**Calculated density of states near the Fermi level and mean nearest-neighbour distance of crystals of three elements**

The table lists the density of states near the Fermi level and mean nearest-neighbour distance of 13 crystals of three elements, calculated with LDA in CP2K. The mean atomic mass was derived from the formula rather than computed.

```
crystal            DOS within 0.2 eV of the Fermi level (states/eV per atom)  mean nearest-neighbour distance (Å)  mean atomic mass (u)
Co2IN (P3m1)                                                            1.03                                1.976                 64.69
TiZnNi2 (Heusler)                                                       0.75                                2.480                 57.66
RbMnBi (P4/nmm)                                                         0.62                                3.084                116.46
Ca2SnSb (Amm2)                                                          0.55                                3.062                 80.16
NaYBi6 (P4/mmm)                                                         0.47                                3.381                170.72
Cu2AgSn (P-6m2)                                                         0.40                                2.501                 88.42
Zr2AlC (P6_3/mmc)                                                       0.34                                2.449                 55.36
ZnGeN2 (P-6m2)                                                          0.31                                1.849                 41.51
LaCu2Si2 (I4/mmm)                                                       0.26                                2.537                 64.43
GeSeS (P3m1)                                                            0.21                                2.454                 61.22
Hg2AsI (R3m)                                                            0.09                                2.656                150.75
Si3Ge3Sn4 (Imm2)                                                        0.04                                2.508                 77.70
Si4GeSn3 (P2)                                                           0.02                                2.454                 67.64
```

A larger mean nearest-neighbour distance tended to go with a higher mean atomic mass. TiZnNi2 and Co2IN went against this. TiZnNi2 had the larger mean nearest-neighbour distance, 2.480 Å against 1.976 Å, but its mean atomic mass, 57.66 u, was lower than the 64.69 u of Co2IN. The mean nearest-neighbour distance ranged from 1.849 Å for ZnGeN2 to 3.381 Å for NaYBi6.